Calculations with PBE+D3(BJ) in VASP 6.6.1 supplied the distance to the site's neighbours and density of states near the Fermi level shown below for 9 point defects in crystals that contain tellurium.

```
crystal      crystal structure                                            defect  mean distance to neighbours (Å)  DOS within 0.4 eV of the Fermi level (states/eV per atom)
HfTeS                     P3m1                        As-doped, cell of 27 atoms                             2.61                                                      0.195
Pt2TeSeS2                 P3m1                         P-doped, cell of 24 atoms                             2.46                                                      0.260
Pt4Te3Se3S2               P3m1                        Sb-doped, cell of 36 atoms                             2.62                                                      0.304
WTe2                    Pmn2_1                                           12.5% I                             2.85                                                      0.305
IrTe2                CdI2 type                                            25% Nb                             2.79                                                      0.368
Sn2Te2SeS                 P3m1                                            25% Bi                             2.93                                                      0.404
NbTe2                     C2/m                        In-doped, cell of 27 atoms                             3.00                                                      0.458
SnTeS                     P3m1                        Cl-doped, cell of 24 atoms                             2.83                                                      0.483
Nb2TeSe3                  P3m1  16.7% Sb, +1% biaxial strain in the (0001) plane                             2.91                                                      0.779
```

Of the crystals listed, In-doped NbTe2 has the largest distance to the site's neighbours, at 3.00 Å, and P-doped Pt2TeSeS2 the smallest, at 2.46 Å. On the whole, the distance to the site's neighbours is larger where the density of states near the Fermi level is higher. Compared with Sn2Te2SeS with 25% Bi, Cl-doped SnTeS has the higher density of states near the Fermi level (0.483 states/eV per atom against 0.404 states/eV per atom) and yet the smaller distance to the site's neighbours (2.83 Å against 2.93 Å). Splitting the table gives a mean distance to the site's neighbours of 2.69 Å for the 5 crystals that contain sulfur and of 2.89 Å for all others.